We ran r2SCAN calculations in the unnamed code on 12 crystals of space group R-3m that contain phosphorus and collected their volume per atom and formation energy in the table below. The mean atomic mass is listed for reference. It was not computed. It is fixed by the formula.

```
crystal,volume per atom (Å³),formation energy (eV/atom),mean atomic mass (u)
K4PCl,37.993,-0.906,37
Sn6As3P,30.092,0.281,97
Na4HgP2,26.101,-0.472,51
InP,25.941,-0.248,73
Cd6As3P,25.379,0.006,93
LaY4P5,23.897,-1.866,65
Al2BiP,20.748,-0.062,73
Zn6As3P,19.539,-0.049,65
TaNb3P4,16.212,-0.653,73
InBP2,15.881,0.477,47
Ni3Sn2P2,15.491,-0.218,68
Mg2Ni3P,12.604,-0.481,43
```

In this table, knowing the mean atomic mass of a crystal tells you little about its volume per atom. The two are not clearly linked. Start with the extremes. K4PCl has the largest volume per atom in the table, at 37.993 Å³. Mg2Ni3P has the smallest, at 12.604 Å³.